### Crystals that contain phosphorus with their computed densities of states near the Fermi level

For 6 crystals that contain phosphorus, the table gives the densities of states near the Fermi level. These are calculated values, obtained with r2SCAN+SOC in the unnamed code. The geometries used here come from an earlier relaxation with PBEsol, not with the method that produced the tabulated values. Unlike the other columns, the mean atomic mass comes from the formula alone and needs no calculation.

```
crystal,structure,DOS within 0.2 eV of the Fermi level (states/eV per atom),mean atomic mass (u)
Ta2Mo2AsP3,Cm,0.3,90.2
TaPC2,R3m,0.6,59.0
YRu2P2,I4/mmm,0.3,70.6
Ta2AsP,P-6m2,0.1,116.9
Ga3Bi2P,Imm2,0.0,109.7
TaNbAsP,Imm2,0.1,94.9
```

Of all entries, TaPC2 has the highest density of states near the Fermi level (0.6 states/eV per atom) and Ga3Bi2P has the lowest density of states near the Fermi level (0.0 states/eV per atom). Crystals with a higher density of states near the Fermi level tend to have a lower mean atomic mass, though the trend has exceptions. The trend does not hold for Ta2AsP compared with Ga3Bi2P. Although Ta2AsP has the higher density of states near the Fermi level, 0.1 states/eV per atom against 0.0 states/eV per atom, its mean atomic mass of 116.9 u is higher than the 109.7 u of Ga3Bi2P.